**Gap between filled and empty levels and maximum atomic spin moment of point defects in crystals that contain silicon**

The table below lists gap between filled and empty levels and maximum atomic spin moment for 9 point defects in crystals that contain silicon, calculated with HSE06 in Quantum ESPRESSO. Before these calculations, the structures were relaxed with r2SCAN, which is not the method used here.

| crystal | crystal structure | defect | gap between filled and empty levels (eV) | max. spin moment of an atom (μB) |
|---|---|---|---|---|
| MgSiP2O8 | Amm2 | P vacancy (site 2 of 2), cell of 23 atoms | 2.3 | 0.540 |
| Sr2SiCN4 | C2/m | B-doped, cell of 32 atoms | 1.5 | 0.241 |
| SiS2 | I-42d | Li-doped, cell of 24 atoms | 1.7 | 0.266 |
| KLaSiS4 | P2_1/m | 12.5% Cl | 1.2 | 0.154 |
| TiSi3O8 | P2/m | 12.5% N | 2.7 | 0.622 |
| Si3N4 | I-43d | Si vacancy, cell of 27 atoms | 1.6 | 0.511 |
| TiSiO4 | F-43m | V-doped, cell of 24 atoms | 2.0 | 0.690 |
| BeSiN2 | Pna2_1 | N vacancy (site 2 of 2), cell of 31 atoms | 1.3 | 0.084 |
| Si | Cmcm | Si vacancy (site 2 of 3), cell of 35 atoms | 0.0 | 0.185 |

The largest gap between filled and empty levels in the table is that of TiSi3O8 with 12.5% N, at 2.7 eV, and the smallest is that of the Si vacancy in Si, at 0.0 eV. The data show that a larger maximum atomic spin moment is usually found alongside a larger gap between filled and empty levels. One departure from this concerns the N vacancy in BeSiN2 and the Si vacancy in Si. Although the gap between filled and empty levels of the N vacancy in BeSiN2 is larger, at 1.3 eV against 0.0 eV, its maximum atomic spin moment is smaller, at 0.084 μB against 0.185 μB. Of the crystals listed, 3 contain oxygen. Their mean gap between filled and empty levels is 2.3 eV, while that of the others is 1.2 eV.